Crystals that contain gold: calculated mean nearest-neighbour distance, formation energy and density

The table below lists the mean nearest-neighbour distance, formation energy and density of 14 crystals that contain gold, which I calculated with PBE in the unnamed plane-wave code. Unlike the calculated columns, the mean atomic mass needs nothing beyond the formula.

| crystal | mean nearest-neighbour distance (Å) | mean atomic mass (u) | formation energy (eV/atom) | density (g/cm³) |
|---|---|---|---|---|
| CuAu6 (R-3m) | 2.814 | 177.91 | -0.0019 | 17.146 |
| NbAu7 (Im-3m) | 2.861 | 183.96 | 0.1784 | 16.947 |
| Au3PtSn2Bi2 (P3m1) | 2.841 | 180.17 | -0.1839 | 12.180 |
| In2CoAu (Cmmm) | 2.766 | 121.39 | 0.0081 | 9.792 |
| YAuGe (P6_3mc) | 2.764 | 119.50 | -0.8559 | 9.346 |
| Al5In3Au4 (P-42m) | 2.670 | 105.60 | -0.3236 | 8.496 |
| RbLi2Au3 (P-3m1) | 2.801 | 115.04 | -0.3798 | 8.021 |
| In2AuSb3 (P-3m1) | 2.931 | 131.98 | -0.0203 | 7.949 |
| Al7GaAu4 (P-43m) | 2.619 | 87.21 | -0.4108 | 7.769 |
| KSrAl2Au2 (Cm) | 2.826 | 95.77 | -0.3520 | 6.315 |
| GaAuGeTe4 (Aem2) | 2.669 | 121.39 | -0.1178 | 6.281 |
| Al8Cu2AgAu (C222) | 2.597 | 53.98 | -0.1150 | 5.452 |
| Na6AgAuO4 (Cmmm) | 2.173 | 42.23 | -1.0569 | 3.767 |
| Na6CuAuO4 (Cmmm) | 2.118 | 38.54 | -1.1069 | 3.556 |

I find the highest formation energy for NbAu7, 0.1784 eV/atom, and the lowest formation energy for Na6CuAuO4, -1.1069 eV/atom. The data show a positive link between formation energy and mean atomic mass, although some crystals may not follow it. One exception is Al8Cu2AgAu: its formation energy is higher than that of YAuGe (-0.1150 eV/atom against -0.8559 eV/atom), yet its mean atomic mass is lower (53.98 u against 119.50 u).

These results say nothing about whether each crystal can be made. Some of the listed ones exist only on paper.